The table below lists the formation energy and Young's modulus of 8 crystals that contain mercury, as calculated with MACE-MPA-0+D3(BJ) in MACE. The mean atomic mass was determined from the chemical formula and not from the calculations.

| crystal | structure | mean atomic mass (u) | formation energy (eV/atom) | Young's modulus (GPa) |
|---|---|---|---|---|
| Hg7Te5Se2 | Cm | 157.15 | -0.12 | 32.9 |
| CdHg4Te4S | Imm2 | 145.72 | -0.18 | 33.9 |
| Ag2HgSiTe3Se | Cm | 113.27 | -0.08 | 27.2 |
| Cd4HgSe5 | Cm | 104.51 | -0.50 | 30.2 |
| Zn2CdHgSe4 | Pm | 94.96 | -0.51 | 43.3 |
| MgCd2HgS4 | Cm | 72.24 | -0.76 | 38.6 |
| MgBeHg2S4 | P3m1 | 70.34 | -0.65 | 41.2 |
| Y2ZrHgO6 | P2_1/c | 56.56 | -2.96 | 104.9 |

Crystals with a higher Young's modulus tended to have a lower formation energy. Compared with MgCd2HgS4, Zn2CdHgSe4 had a higher Young's modulus, 43.3 GPa against 38.6 GPa, and yet a higher formation energy, -0.51 eV/atom against -0.76 eV/atom, contrary to the tendency. The 4 crystals that contain selenium had a mean Young's modulus of 33.4 GPa, compared with 54.7 GPa for the others. It should be kept in mind that calculations of this kind did not establish that each crystal could be prepared, and some existed only in theory.